## Calculated mean nearest-neighbour distance and work function for films with (0001) faces

We ran PBE calculations in GPAW 26.7.0 for 9 films with (0001) faces. The table gives the resulting mean nearest-neighbour distance and work function for each of them.

```
crystal       crystal structure                               film  mean nearest-neighbour distance (Å)  work function (eV)
Te(0001)                      –             8 Å, Te at the surface                                 2.82               4.901
FeCo2(0001)               P-3m1                             12.3 Å                                 2.50               5.000
Cd(0001)                    hcp                             15.9 Å                                 3.02               3.847
InAg2(0001)                   –             8 Å, Ag at the surface                                 2.92               4.220
Sn3Cl(0001)                   –  12 Å, H-capped, Cl at the surface                                 2.61               6.111
AlP(0001)                  R-3m                             13.2 Å                                 2.36               4.374
Al3Ni2(0001)              P-3m1                             14.8 Å                                 2.44               4.340
In(0001)                      –            14 Å, In at the surface                                 3.35               3.878
ScHf3(0001)            P6_3/mmc                              7.6 Å                                 3.06               4.129
```

In most cases, the crystal with the larger mean nearest-neighbour distance has the smaller work function. Sn3Cl(0001) and AlP(0001) go against this tendency. With a mean nearest-neighbour distance of 2.61 Å, Sn3Cl(0001) is above AlP(0001) (2.36 Å), while the work function of Sn3Cl(0001), 6.111 eV, is larger than that of AlP(0001), 4.374 eV.